Calculated mean nearest-neighbour distance, minimum direct gap and ionisation energy of films that contain nitrogen

This table gives 18 films that contain nitrogen and their mean nearest-neighbour distance, minimum direct gap and ionisation energy. All values come from r2SCAN calculations run in the unnamed plane-wave code.

<table>
<tr><th>crystal</th><th>crystal structure</th><th>film</th><th>mean nearest-neighbour distance (Å)</th><th>minimum direct gap (eV)</th><th>ionisation energy (eV)</th></tr>
<tr><td>AlBN2(010)</td><td>Pmc2_1</td><td>5.0 Å</td><td>1.575</td><td>3.32</td><td>6.3</td></tr>
<tr><td>GeN2(001)</td><td>Pa-3</td><td>7.0 Å</td><td>1.621</td><td>1.92</td><td>5.1</td></tr>
<tr><td>AlBPN(11-20)</td><td>P3m1</td><td>11.1 Å</td><td>1.724</td><td>1.86</td><td>5.1</td></tr>
<tr><td>InBSbN(11-20)</td><td>R3m</td><td>3.6 Å</td><td>1.783</td><td>1.68</td><td>4.9</td></tr>
<tr><td>CdSiN2(010)</td><td>Pna2_1</td><td>6.7 Å</td><td>1.814</td><td>2.14</td><td>5.7</td></tr>
<tr><td>AlN(110)</td><td>zinc blende</td><td>6.2 Å</td><td>1.817</td><td>3.24</td><td>5.9</td></tr>
<tr><td>AlGa2N3(100)</td><td>Imm2</td><td>6.3 Å</td><td>1.848</td><td>2.45</td><td>5.9</td></tr>
<tr><td>GaAlN2(11-20)</td><td>R3m</td><td>9.4 Å</td><td>1.859</td><td>2.60</td><td>5.8</td></tr>
<tr><td>AlGa4InN6(010)</td><td>Cm</td><td>9.8 Å</td><td>1.901</td><td>2.10</td><td>6.2</td></tr>
<tr><td>Al2In2PN3(010)</td><td>Cm</td><td>3.5 Å</td><td>1.912</td><td>2.52</td><td>5.9</td></tr>
<tr><td>AlGa3PN3(010)</td><td>Cm</td><td>6.7 Å</td><td>1.917</td><td>2.03</td><td>5.5</td></tr>
<tr><td>Ga3AsN2(010)</td><td>Cmc2_1</td><td>8.9 Å</td><td>1.982</td><td>1.64</td><td>5.4</td></tr>
<tr><td>ScAl3Ga2N6(010)</td><td>C2/m</td><td>13.4 Å</td><td>1.991</td><td>0.84</td><td>5.1</td></tr>
<tr><td>Y2ScGaN4(010)</td><td>Cm</td><td>6.5 Å</td><td>2.014</td><td>1.49</td><td>3.3</td></tr>
<tr><td>Sc3AlN4(11-20)</td><td>R-3m</td><td>4.6 Å</td><td>2.054</td><td>0.33</td><td>3.5</td></tr>
<tr><td>Sc4AlN5(010)</td><td>Immm</td><td>6.6 Å</td><td>2.155</td><td>0.86</td><td>3.8</td></tr>
<tr><td>NaLi2Sc3N3Cl3(010)</td><td>Cm</td><td>15.0 Å</td><td>2.197</td><td>3.28</td><td>5.1</td></tr>
<tr><td>Sr2NF(001)</td><td>Fd-3m</td><td>10.6 Å</td><td>2.544</td><td>1.15</td><td>2.5</td></tr>
</table>

AlBN2(010) has the largest minimum direct gap in the table (3.32 eV). The smallest belongs to Sc3AlN4(11-20) (0.33 eV). The table shows a tendency. The higher the ionisation energy, the larger the minimum direct gap, in most cases. Compare AlGa4InN6(010) and NaLi2Sc3N3Cl3(010). The ionisation energy is 6.2 eV for AlGa4InN6(010) and 5.1 eV for NaLi2Sc3N3Cl3(010). The minimum direct gap is 2.10 eV for AlGa4InN6(010) and 3.28 eV for NaLi2Sc3N3Cl3(010). So AlGa4InN6(010) has the higher ionisation energy but the smaller minimum direct gap. A similar ionisation energy does not mean a similar minimum direct gap. AlBN2(010) and AlGa4InN6(010) have an ionisation energy of 6.3 eV and 6.2 eV, but a minimum direct gap of 3.32 eV and 2.10 eV.